We calculated the density of states near the Fermi level, distance to the site's neighbours and change in volume per atom of 13 aluminium-doped crystals with PBEsol, using VASP 6.6.1. The results are collected in the table.

```
crystal      crystal structure                                                               defect  DOS within 0.4 eV of the Fermi level (states/eV per atom)  mean distance to neighbours (Å)  change in volume (%)
In4Sb3As                  P3m1                                           Al-doped, cell of 32 atoms                                                      0.052                             2.64                  -1.1
W3MoSi8                   Cmmm                                           Al-doped, cell of 24 atoms                                                      0.196                             2.63                   0.6
Zn7Mo                    Fm-3m                                           Al-doped, cell of 32 atoms                                                      0.275                             2.74                   0.4
Hf2SnC                P6_3/mmc                                           Al-doped, cell of 32 atoms                                                      0.341                             3.16                  -0.6
CoSi2                   I4/mmm  Al-doped, −0.8% biaxial strain in the (001) plane, cell of 24 atoms                                                      0.390                             2.35                   0.8
GaIn2Te2Se                P3m1                                           Al-doped, cell of 24 atoms                                                      0.395                             2.74                   0.3
Be4GaRe                  F-43m                                           Al-doped, cell of 24 atoms                                                      0.479                             2.58                  -0.1
CoCuBC                    Amm2                                           Al-doped, cell of 32 atoms                                                      0.482                             2.24                   1.6
NiPd2PtSi2               P-4m2                                           Al-doped, cell of 24 atoms                                                      0.486                             2.65                   0.7
ZrCo2Si2                I4/mmm                                           Al-doped, cell of 25 atoms                                                      0.576                             2.30                   1.0
CaHg                 CsCl type                                           Al-doped, cell of 32 atoms                                                      0.592                             3.23                  -0.1
Ni2Ir3RuSi3               P3m1                                           Al-doped, cell of 36 atoms                                                      0.699                             2.63                   0.6
VCo4Ni3Si4                  Pm                                           Al-doped, cell of 24 atoms                                                      0.755                             2.59                   1.8
```

The largest change in volume per atom in the table belongs to Al-doped VCo4Ni3Si4, at 1.8 %. The smallest belongs to Al-doped In4Sb3As, at -1.1 %. In most cases, the crystals with a larger distance to the site's neighbours are those with a smaller change in volume per atom. One exception is Al-doped NiPd2PtSi2. Its distance to the site's neighbours is larger than that of Al-doped Be4GaRe (2.65 Å against 2.58 Å), and still its change in volume per atom, at 0.7 %, is larger than that of Al-doped Be4GaRe, at -0.1 %.